Degree of spin polarisation near the Fermi level, density of states near the Fermi level and maximum atomic spin moment of selected crystals that contain palladium

The following table summarizes calculated degree of spin polarisation near the Fermi level, density of states near the Fermi level and maximum atomic spin moment for 11 crystals that contain palladium. The calculations employed r2SCAN+rVV10 as implemented in VASP. Prior to these calculations, all structures had been relaxed using PBE. The mean atomic mass requires no calculation and is obtained from the chemical formula.

| crystal | structure | degree of spin polarisation (%) | DOS within 0.2 eV of the Fermi level (states/eV per atom) | max. spin moment of an atom (μB) | mean atomic mass (u) |
|---|---|---|---|---|---|
| Ni3Pd | Fm-3m | 75 | 1.025 | 0.795 | 70.62 |
| MnPdSb | half-Heusler | 35 | 0.303 | 4.191 | 94.37 |
| FePd3 | Cu3Au type | 48 | 0.622 | 3.524 | 93.78 |
| Co3Ni3Pd2 | Pm | 72 | 1.000 | 2.082 | 70.71 |
| FePd | R-3m | 68 | 0.852 | 3.157 | 81.13 |
| FePd | P4/mmm | 60 | 0.621 | 3.237 | 81.13 |
| CoPd3 | Cu3Au type | 80 | 1.547 | 2.269 | 94.55 |
| Ni2PdPt | I4/mmm | 71 | 1.168 | 0.929 | 104.72 |
| PdRuSi | P-62m | 4 | 0.590 | 0.528 | 78.52 |
| FePd | CsCl type | 76 | 1.062 | 3.317 | 81.13 |
| Ni2PdPt | R-3m | 46 | 0.584 | 0.996 | 104.72 |

The maximum atomic spin moment ranges from 0.528 μB for PdRuSi to 4.191 μB for MnPdSb. Within this table, no clear relation between the mean atomic mass and the maximum atomic spin moment is apparent. Separating the 4 crystals that contain nickel from the rest gives mean maximum atomic spin moment values of 1.200 μB and 2.889 μB, respectively.